# Table of ionisation energy and band gap for films that contain silicon

Here are the ionisation energy and band gap of 9 films that contain silicon, as obtained from HSE06 calculations with VASP 6.6.1. These runs start from structures that had already been relaxed with PBEsol.

| crystal | crystal structure | film | ionisation energy (eV) | band gap (eV) |
|---|---|---|---|---|
| TiSiN2O(010) | Cc | 5.8 Å | 6.07 | 3.14 |
| LaTaSi2O8(100) | I-4m2 | 6.9 Å | 8.34 | 4.73 |
| SiGe5(100) | Imm2 | 4.0 Å, H-capped | 5.39 | 2.79 |
| Si4GeSn(010) | Cm | 6.0 Å, H-capped | 5.23 | 2.20 |
| SiGeO4(001) | P-42_1m | 5.6 Å | 9.39 | 4.73 |
| Si3Ge(11-20) | P3m1 | 5.8 Å, H-capped | 5.60 | 2.90 |
| SiO2(001) | P4_12_12 | 7.0 Å | 9.29 | 5.32 |
| Si2N2O(110) | Cmc2_1 | 9.4 Å | 7.66 | 5.14 |
| SiSn(100) | Imm2 | 8.4 Å, H-capped | 4.92 | 1.73 |

There is a tendency for the band gap to be larger where the ionisation energy is higher. SiGeO4(001) has a higher ionisation energy than Si2N2O(110) (9.39 eV vs. 7.66 eV), yet the band gap of SiGeO4(001) is smaller: 4.73 eV vs. 5.14 eV. SiO2(001) has the largest band gap in the table at 5.32 eV, and SiSn(100) the smallest band gap at 1.73 eV. The mean band gap is 4.61 eV among the 5 crystals that contain oxygen and 2.41 eV among the others.